The table holds calculated minimum direct gap and ionisation energy. It covers 8 sheets that contain sulfur. The calculations used PBE in SIESTA. Before these calculations, the structures were relaxed with PBE+D3(BJ).

| crystal | form | minimum direct gap (eV) | ionisation energy (eV) |
|---|---|---|---|
| HfSn2S6 | 2 layers | 1.0 | 6.8 |
| ZrHf2S6 | single layer | 1.7 | 6.4 |
| PtSnS4 | 2 layers | 1.4 | 6.1 |
| MoS2 | single layer | 1.8 | 5.9 |
| W2MoSe2S4 | single layer | 1.8 | 5.6 |
| PtS2 | 3 layers | 1.1 | 5.5 |
| WMoS4 | 2 layers | 1.7 | 5.4 |
| Re2WMo2S10 | single layer | 0.6 | 4.6 |

No consistent relation between the minimum direct gap and the ionisation energy appears in this set. The mean ionisation energy is 5.2 eV for the 3 crystals that contain tungsten, and 6.1 eV for the rest.